## Crystals of space group C222 that contain silicon: calculated band gaps

We calculated the band gaps of 6 crystals of space group C222 that contain silicon with PBEsol in VASP 6.6.1, and the table collects the results. All structures were taken after a relaxation with PBE. The formula alone fixes the mean atomic mass, so this column is not a calculated result.

```
crystal    band gap (eV)  mean atomic mass (u)
Cr2MoSi6             0.2                 40.94
Ti2VMoSi8            0.0                 38.94
Si2GeO6              4.4                 24.98
Si2CO6               5.7                 18.24
ZrSi2O6              5.0                 27.04
W2MoSi6              0.0                 70.24
```

The 3 crystals that contain molybdenum have a mean band gap of 0.1 eV, the others one of 5.0 eV. Comparing any two crystals, the one with the larger band gap usually has the lower mean atomic mass. The tendency does not hold for Cr2MoSi6 and Ti2VMoSi8. Although Cr2MoSi6 has the larger band gap, 0.2 eV compared with 0.0 eV, its mean atomic mass of 40.94 u is higher than the 38.94 u of Ti2VMoSi8.